## Point defects in crystals that contain sulfur: distance to the site's neighbours and change in volume per atom

Here you will find 7 point defects in crystals that contain sulfur, each with its distance to the site's neighbours and change in volume per atom as calculated in UPET at the PET-OMat-S level.

| crystal | crystal structure | defect | mean distance to neighbours (Å) | change in volume (%) |
|---|---|---|---|---|
| HgS | zinc blende | 6.25% Cl | 2.9330 | 1.49 |
| ZnCdHgS3 | P3m1 | 16.7% Ag | 2.5238 | -0.60 |
| NiS2 | Pa-3 | 6.25% Se | 2.3779 | 1.16 |
| Ga2S3 | P6_1 | Al-doped, cell of 30 atoms | 2.2852 | -0.18 |
| Pb2SeS | P4/mmm | 25% Br, +0.75% biaxial strain in the (001) plane | 3.1810 | 1.38 |
| SnS2 | Fd-3m | P-doped, cell of 24 atoms | 2.6053 | 0.81 |
| ZnS | P6_3mc | 25% Sb | 2.8133 | 9.56 |

Of all the crystals listed, Pb2SeS with 25% Br comes out with the largest distance to the site's neighbours (3.1810 Å), while Al-doped Ga2S3 has the smallest (2.2852 Å). A larger change in volume per atom tends to come with a larger distance to the site's neighbours in this table. ZnS with 25% Sb does not fit this tendency. Its change in volume per atom is larger than that of Pb2SeS with 25% Br (9.56 % against 1.38 %), yet its distance to the site's neighbours is smaller (2.8133 Å against 3.1810 Å).